Change in volume per atom and distance to the site's neighbours of point defects in crystals that contain boron

Calculations with PBEsol in VASP 6.6.1 gave the change in volume per atom and distance to the site's neighbours listed here for 20 point defects in crystals that contain boron.

| crystal | crystal structure | defect | change in volume (%) | mean distance to neighbours (Å) |
|---|---|---|---|---|
| B7PN6 | I-4m2 | 14.3% Ge | 12.482 | 2.05 |
| HfB2 | P6/mmm | 12.5% Pb | 3.913 | 2.63 |
| AlInB4N6 | Cm | Ge-doped, cell of 36 atoms | 3.898 | 1.85 |
| GaB3SbAs3 | Pmm2 | Ge-doped, cell of 32 atoms | 3.235 | 2.53 |
| W3MoB8 | P3m1 | 16.7% Zr | 2.226 | 2.50 |
| Al3BAs4 | Amm2 | Zn-doped, cell of 32 atoms | 2.189 | 2.49 |
| CrB | Cmcm | O-doped, cell of 24 atoms | 1.299 | 1.87 |
| SrB4S7 | Pmn2_1 | 7.14% As | 1.174 | 2.09 |
| LaB6 | Pm-3m | Ba-doped, cell of 56 atoms | 0.904 | 3.06 |
| Al2GaB2N5 | Cm | 12.5% Mg | 0.848 | 1.99 |
| AlBAsN | Cm | 11.1% Sn, −1.5% biaxial strain in the (10-10) plane | 0.752 | 2.20 |
| Mn2Co21B6 | Fm-3m | Fe-doped, cell of 29 atoms | 0.400 | 2.47 |
| AlBP2 | P-4m2 | Si-doped, cell of 32 atoms | 0.093 | 2.07 |
| CoNiB2 | C2/m | Mn-doped, cell of 24 atoms | 0.038 | 2.09 |
| MgTiB2O6 | R-3 | 25% Cu | -0.425 | 2.11 |
| YB6 | Pm-3m | Hf-doped, cell of 56 atoms | -0.586 | 2.98 |
| YRu3B2 | P6/mmm | Ti-doped, cell of 36 atoms | -0.635 | 3.13 |
| LiB3C3 | Amm2 | N-doped, cell of 28 atoms | -0.736 | 1.48 |
| B4PN3 | Cm | O-doped, cell of 40 atoms | -0.899 | 1.50 |
| SrZrB4C4 | P4/m | Y-doped, cell of 40 atoms | -1.498 | 2.65 |

No clear connection between the change in volume per atom and the distance to the site's neighbours appears in these data. Ti-doped YRu3B2 has the largest distance to the site's neighbours, 3.13 Å, while N-doped LiB3C3 has the smallest, 1.48 Å. At nearly equal change in volume per atom, 3.913 % for HfB2 with 12.5% Pb and 3.898 % for Ge-doped AlInB4N6, the two crystals differ clearly in distance to the site's neighbours, with 2.63 Å and 1.85 Å.